## The minimum direct gap, electron affinity and layer spacing of sheets that contain aluminium

Listed here are 6 sheets that contain aluminium with their minimum direct gap, electron affinity and layer spacing, all calculated with PBE+D3(BJ) using VASP 6.6.1.

| crystal | form | minimum direct gap (eV) | electron affinity (eV) | layer spacing (Å) |
|---|---|---|---|---|
| NbAlBr2N2 | 2 layers | 1.9 | 4.426 | 5.654 |
| AlCl3 | 3 layers | 5.3 | 2.526 | 5.877 |
| AlGaCl6 | 2 layers | 3.9 | 3.979 | 5.919 |
| AlClO | 3 layers | 6.0 | 2.033 | 7.865 |
| Al2PCl | 2 layers | 1.8 | 5.383 | 10.989 |
| MgAl2S4 | 2 layers | 2.3 | 3.237 | 12.134 |

Judged from this table, minimum direct gap and layer spacing are not related in any obvious manner. The values of layer spacing span the interval between NbAlBr2N2, with 5.654 Å, and MgAl2S4, with 12.134 Å.